Each row of the table belongs to one of 8 point defects in crystals that contain germanium and gives defect formation energy and gap between filled and empty levels, calculated with PBE in Quantum ESPRESSO.

```
crystal	crystal structure	defect	defect formation energy (eV)	gap between filled and empty levels (eV)
KAgGeF6	F-43m	Ge vacancy, cell of 35 atoms	9.3	0.0
Si2Ge	I-4m2	Si interstitial, cell of 31 atoms	3.7	0.0
SiGeO4	Cmmm	Ge-on-Si antisite, cell of 48 atoms	3.1	2.7
Si5GeN8	I-4	Ge-on-Si antisite (site 1 of 2), cell of 28 atoms	2.5	3.5
Ge5Te4S	Cm	Te vacancy (site 3 of 4), cell of 29 atoms	2.3	0.2
ZnGeP2	I-42d	P-on-Ge antisite, cell of 32 atoms	1.3	0.0
GeAsSe	–	Ge-on-As antisite, sheet, cell of 24 atoms	1.0	0.4
Ge5Sn3	P3m1	Sn vacancy (next to 4 Sn), cell of 31 atoms	0.4	0.0
```

For the 3 crystals that contain silicon, the mean gap between filled and empty levels comes to 2.1 eV. The other crystals give a mean of 0.1 eV. Comparing the defect formation energy with the gap between filled and empty levels row by row gives no clear pattern. The defects are neutral, and their energies are for atoms exchanged with the pure elements.